The table lists the band gap, density and mean nearest-neighbour distance of 14 crystals of space group P-6m2. All values were calculated with r2SCAN+D4 in VASP 6.6.1. Keep in mind that some of these crystals exist only on paper. The calculations do not show which of them can be made.

<table>
<tr><th>crystal</th><th>band gap (eV)</th><th>density (g/cm³)</th><th>mean nearest-neighbour distance (Å)</th></tr>
<tr><td>AlB3N4</td><td>3.026</td><td>2.238</td><td>1.56</td></tr>
<tr><td>Al2SeS</td><td>1.681</td><td>2.928</td><td>2.37</td></tr>
<tr><td>NaCdCO3F</td><td>2.929</td><td>3.909</td><td>1.72</td></tr>
<tr><td>KCdCO3F</td><td>2.668</td><td>3.939</td><td>1.76</td></tr>
<tr><td>GaBAsN</td><td>0.839</td><td>4.355</td><td>1.89</td></tr>
<tr><td>Ga2SeS</td><td>1.668</td><td>4.499</td><td>2.39</td></tr>
<tr><td>RbCdCO3F</td><td>2.430</td><td>4.518</td><td>1.79</td></tr>
<tr><td>LiAl2AgO4</td><td>2.499</td><td>4.708</td><td>1.87</td></tr>
<tr><td>CsCdCO3F</td><td>2.113</td><td>4.916</td><td>1.84</td></tr>
<tr><td>In2SeS</td><td>1.006</td><td>5.000</td><td>2.59</td></tr>
<tr><td>InSe</td><td>0.837</td><td>5.396</td><td>2.65</td></tr>
<tr><td>InTe</td><td>0.765</td><td>5.545</td><td>2.82</td></tr>
<tr><td>Al2CuAgO4</td><td>1.374</td><td>5.803</td><td>1.91</td></tr>
<tr><td>Al2AgAuO4</td><td>0.787</td><td>8.007</td><td>1.96</td></tr>
</table>

- As a rule, a larger band gap goes with a smaller mean nearest-neighbour distance in this table.
- Not every pair follows the trend. For Al2SeS, the band gap is 1.681 eV and the mean nearest-neighbour distance is 2.37 Å. For GaBAsN, they are 0.839 eV and 1.89 Å. So Al2SeS has the larger band gap but the larger mean nearest-neighbour distance.
- The mean nearest-neighbour distance ranges from 1.56 Å for AlB3N4 to 2.82 Å for InTe.